### Densities of states near the Fermi level of crystals that contain indium

The following table covers 13 crystals that contain indium. Their densities of states near the Fermi level are not measured values but results of LDA calculations that I carried out with GPAW. I took the structures from an earlier relaxation with r2SCAN. The mean atomic mass in the table is not a result of the calculations but follows from the chemical formula.

| crystal | structure | mean atomic mass (u) | DOS within 0.2 eV of the Fermi level (states/eV per atom) |
|---|---|---|---|
| In3BN4 | P-43m | 51 | 0.044 |
| In4AsN3 | Cm | 72 | 0.111 |
| GaInSbP3 | P3m1 | 67 | 0.178 |
| In2GeS4 | I-4m2 | 62 | 0.180 |
| In2AsN | R3m | 80 | 0.189 |
| InBSb2 | P3m1 | 92 | 0.238 |
| Hf2InC | P6_3/mmc | 121 | 0.252 |
| In4Cu5Sn | Cm | 90 | 0.298 |
| InCu2Au2Bi | I4mm | 141 | 0.341 |
| In4AuPd | P4/mmm | 127 | 0.349 |
| In3Cu | Cu3Au type | 102 | 0.432 |
| ZnIn5 | R32 | 107 | 0.456 |
| In2Co3Bi2 | C2/m | 118 | 0.955 |

At 0.955 states/eV per atom, the density of states near the Fermi level of In2Co3Bi2 is the highest in the set. The lowest density of states near the Fermi level belongs to In3BN4, with 0.044 states/eV per atom. Crystals with a higher density of states near the Fermi level mostly have a higher mean atomic mass as well. Compared with Hf2InC, In3Cu has a higher density of states near the Fermi level, 0.432 states/eV per atom against 0.252 states/eV per atom. Its mean atomic mass, however, is lower: 102 u for In3Cu and 121 u for Hf2InC.